### Table of formation energies for crystals of the CdI2 type

The following values of formation energies for 10 crystals of the CdI2 type are calculated, not measured. The calculations used RPA@r2SCAN as implemented in VASP 6.6.1. Structural relaxation was carried out separately, with r2SCAN+D3(BJ), before these values were calculated. Unlike the other columns, the mean atomic mass is fixed by the formula and was not calculated.

| crystal | mean atomic mass (u) | formation energy (eV/atom) |
|---|---|---|
| TiTe2 | 101.02 | −0.78 |
| HfS2 | 80.87 | −1.84 |
| TiS2 | 37.33 | −1.50 |
| PtO2 | 75.69 | −0.50 |
| GeS2 | 45.58 | −0.39 |
| NiO2 | 30.23 | −0.72 |
| PtSe2 | 117.67 | −0.41 |
| TiSe2 | 68.60 | −1.20 |
| PdO2 | 46.14 | −0.37 |
| NbS2 | 52.34 | −1.19 |

The formation energy and the mean atomic mass do not appear to be related in any consistent way here. The formation energy is highest for PdO2, at −0.37 eV/atom, and lowest for HfS2, at −1.84 eV/atom.